In the following table I have gathered the volume per atom and effective electron mass of 9 crystals of space group R3m, which were obtained from optB88-vdW calculations carried out in SIESTA.

| crystal | volume per atom (Å³) | electron mass (mₑ) |
|---|---|---|
| GaBN2 | 8.9 | 0.447 |
| B7Sb3P4 | 15.0 | 0.374 |
| Al5As3P2 | 22.7 | 0.332 |
| Mg5Se2S3 | 24.8 | 0.231 |
| LiInNCl | 16.3 | 0.165 |
| InBN2 | 10.9 | 0.160 |
| ZnSe | 23.3 | 0.097 |
| GaSe | 26.0 | 0.088 |
| AlIn4P5 | 25.7 | 0.062 |

At 0.447 mₑ, the effective electron mass of GaBN2 is the largest in the table, whereas AlIn4P5 has the smallest effective electron mass, with 0.062 mₑ. Crystals with a larger volume per atom tend to have a smaller effective electron mass, although this is a general tendency and not a strict rule. Not all crystals fit this pattern, as the case of Al5As3P2 and InBN2 shows: the volume per atom of Al5As3P2 is larger (22.7 Å³ against 10.9 Å³), while its effective electron mass is larger (0.332 mₑ against 0.160 mₑ). A mean effective electron mass of 0.327 mₑ is found for the 3 crystals that contain boron, against 0.163 mₑ for all the others.